I calculated the effective electron masses of 9 crystals that contain oxygen with PBEsol in Quantum ESPRESSO, and the results are in the table below. The structures used here come from an earlier relaxation with r2SCAN, not with the method used for these values. Unlike the other columns, the mean atomic mass was not calculated but taken from the formula.

```
crystal             mean atomic mass (u)  electron mass (mₑ)
HfO2 (C2/m)                        70.16               2.761
Zr2SiGeO8 (I-4)                    34.26               1.789
SrMgC2O6 (Pmc2_1)                  23.19               1.425
Hf2SiGeO8 (I-4)                    48.81               1.240
Sr2ZrHfO6 (P2_1/c)                 54.09               0.669
SnSiO4 (Pc)                        35.13               0.620
Sc3InO6 (Pm)                       34.57               0.506
MgSiSnO5 (Amm2)                    31.39               0.360
KSn2BiO6 (Fm-3m)                   58.15               0.272
```

HfO2 has the largest effective electron mass in the table, 2.761 mₑ, and KSn2BiO6 the smallest, 0.272 mₑ. In this table, the mean atomic mass and the effective electron mass are not related in any clear way.

The 3 crystals that contain tin have a mean effective electron mass of 0.417 mₑ, the others one of 1.398 mₑ. With mean atomic masses of 34.26 u and 34.57 u, Zr2SiGeO8 and Sc3InO6 hardly differ in this respect. In effective electron mass, though, they are clearly apart: 1.789 mₑ for Zr2SiGeO8 and 0.506 mₑ for Sc3InO6.